Calculated maximum shift of a host atom and outward shift of the neighbours of mercury vacancies

The table lists the maximum shift of a host atom and outward shift of the neighbours of 14 mercury vacancies. All values were calculated with PBEsol in VASP.

```
crystal      crystal structure                                                defect  max. shift of a host atom (Å)  mean outward shift of neighbours (Å)
ZnHgSeS                    R3m                          Hg vacancy, cell of 27 atoms                          0.470                                 -0.36
Be2Hg5Te7                  R3m            Hg vacancy (site 4 of 5), cell of 41 atoms                          0.410                                 -0.39
HgCdTe2                    R3m            Hg vacancy (site 1 of 2), cell of 31 atoms                          0.374                                 -0.28
Hg4SeS3                  P-43m                          Hg vacancy, cell of 31 atoms                          0.363                                 -0.21
Zn2CdHg3Te6               P3m1            Hg vacancy (site 1 of 3), cell of 35 atoms                          0.343                                 -0.32
ZnCdHgSe3                 Imm2                          Hg vacancy, cell of 29 atoms                          0.329                                 -0.27
CdHg3Te4                   R3m            Hg vacancy (site 1 of 3), cell of 31 atoms                          0.325                                 -0.27
HgTe                  wurtzite                          Hg vacancy, cell of 35 atoms                          0.319                                 -0.30
Hg2TeSe                    R3m  Hg vacancy (next to 3 Se and 1 Te), cell of 27 atoms                          0.313                                 -0.17
Cd3HgTe4                    Pm                          Hg vacancy, cell of 31 atoms                          0.312                                 -0.29
CdHg2Te2Se                P3m1  Hg vacancy (next to 1 Se and 3 Te), cell of 23 atoms                          0.294                                 -0.29
ZnHgO2                     R3m                          Hg vacancy, cell of 27 atoms                          0.250                                 -0.01
MgHgS2                     R3m                          Hg vacancy, cell of 27 atoms                          0.227                                 -0.16
KHgSb                 P6_3/mmc                          Hg vacancy, cell of 23 atoms                          0.107                                 -0.11
```

At 0.470 Å, the maximum shift of a host atom of the Hg vacancy in ZnHgSeS is the largest in the set. The maximum shift of a host atom of the Hg vacancy in KHgSb is the smallest, at 0.107 Å. Where the maximum shift of a host atom is larger, the outward shift of the neighbours is usually smaller. The Hg vacancy in Hg4SeS3 and the Hg vacancy in Cd3HgTe4 go against this tendency. The maximum shift of a host atom of the Hg vacancy in Hg4SeS3 is larger (0.363 Å against 0.312 Å), yet its outward shift of the neighbours is larger (-0.21 Å against -0.29 Å).